# Minimum direct gap, surface energy and mean nearest-neighbour distance of films with (11-20) faces from calculation

The table below collects the calculated minimum direct gap, surface energy and mean nearest-neighbour distance of 12 films with (11-20) faces, obtained with PBEsol in VASP 6.6.1.

| crystal | crystal structure | film | minimum direct gap (eV) | surface energy (J/m²) | mean nearest-neighbour distance (Å) |
|---|---|---|---|---|---|
| Ag2IBr(11-20) | R3m | 6.7 Å | 1.90 | 0.07 | 2.655 |
| MgSiAs2(11-20) | P3m1 | 4.0 Å | 1.49 | 0.35 | 2.337 |
| ScAlMgO4(11-20) | R3m | 4.9 Å | 3.42 | 1.47 | 1.895 |
| GaAlSb2(11-20) | P3m1 | 4.3 Å | 1.36 | 0.49 | 2.609 |
| AlBN2(11-20) | P3m1 | 7.1 Å | 2.50 | 1.18 | 1.592 |
| NaBiS2(11-20) | R-3m | 8.0 Å | 1.96 | 0.45 | 2.622 |
| MgSe(11-20) | wurtzite | 8.4 Å | 2.84 | 0.47 | 2.516 |
| LiAgCl2(11-20) | R3m | 8.0 Å | 2.81 | 0.14 | 2.348 |
| Pb2SeS(11-20) | P3m1 | 10.1 Å | 1.40 | 0.15 | 2.752 |
| ZnCdSeS(11-20) | P3m1 | 4.0 Å | 2.55 | 0.32 | 2.331 |
| In2PN(11-20) | R3m | 3.8 Å | 1.67 | 0.52 | 2.174 |
| MgCd3Te2S2(11-20) | R3m | 8.7 Å | 1.55 | 0.28 | 2.566 |

- Of the crystals listed, Pb2SeS(11-20) has the largest mean nearest-neighbour distance, 2.752 Å, and AlBN2(11-20) the smallest, 1.592 Å.
- Where the surface energy is higher, the mean nearest-neighbour distance is usually smaller.
- An exception appears with GaAlSb2(11-20) and ZnCdSeS(11-20). Although GaAlSb2(11-20) has the higher surface energy (0.49 J/m² against 0.32 J/m²), its mean nearest-neighbour distance of 2.609 Å is larger than the 2.331 Å of ZnCdSeS(11-20).